### Data: Young's modulus and bulk modulus of crystals of space group Imm2 that contain tin

Calculated Young's modulus and bulk modulus of 9 crystals of space group Imm2 that contain tin are given below. Method: PET-MAD-S 1.6. Program: UPET 0.3.1.

```
crystal    Young's modulus (GPa)  bulk modulus (GPa)
GeSnC14                      358              280.21
Zr3Sn3N8                     244              199.83
Si4SnC                       146              100.32
Au3Sn                         32               92.87
Si5Ge3Sn2                    100               68.89
Si3GeSn2                      92               64.24
Au2SnS3                       36               53.78
GeSn3Pb2                      45               40.14
WSnTe2S2                      44               30.13
```

GeSnC14 has the highest Young's modulus in the table (358 GPa), Au3Sn the lowest (32 GPa). In most cases, the higher the bulk modulus, the higher the Young's modulus. Compare Au3Sn and GeSn3Pb2: bulk modulus 92.87 GPa against 40.14 GPa, Young's modulus 32 GPa against 45 GPa. Here the higher bulk modulus comes with a Young's modulus that is lower.